Listed here are 7 crystals that contain tungsten with their formation energy, Young's modulus and Debye temperature, all calculated at the SevenNet-0 level using SevenNet.

```json
[
  {"crystal": "Ta3WMo2 (Amm2)", "formation energy (eV/atom)": -0.1985, "Young's modulus (GPa)": 99.04, "elastic Debye temperature (K)": 200.5},
  {"crystal": "TaNbW2 (P2/m)", "formation energy (eV/atom)": -0.1458, "Young's modulus (GPa)": 121.88, "elastic Debye temperature (K)": 217.8},
  {"crystal": "RhW (WC type)", "formation energy (eV/atom)": -0.2208, "Young's modulus (GPa)": 142.86, "elastic Debye temperature (K)": 244.7},
  {"crystal": "Ta2WSi6 (C222)", "formation energy (eV/atom)": -0.4521, "Young's modulus (GPa)": 174.39, "elastic Debye temperature (K)": 365.2},
  {"crystal": "RuW2MoC4 (Pmm2)", "formation energy (eV/atom)": 0.1356, "Young's modulus (GPa)": 223.00, "elastic Debye temperature (K)": 398.2},
  {"crystal": "TaW2C3 (P-6m2)", "formation energy (eV/atom)": -0.1204, "Young's modulus (GPa)": 323.84, "elastic Debye temperature (K)": 430.8},
  {"crystal": "Ti4WN5 (Immm)", "formation energy (eV/atom)": -1.4461, "Young's modulus (GPa)": 273.07, "elastic Debye temperature (K)": 571.9}
]
```

At the top end, Ti4WN5 reaches a Debye temperature of 571.9 K, and at the bottom end Ta3WMo2 has 200.5 K. On the whole, the Young's modulus is higher where the Debye temperature is higher. Not every pair fits. Ti4WN5 has a Debye temperature of 571.9 K and TaW2C3 one of 430.8 K, yet the Young's modulus of Ti4WN5 (273.07 GPa) is lower than that of TaW2C3 (323.84 GPa).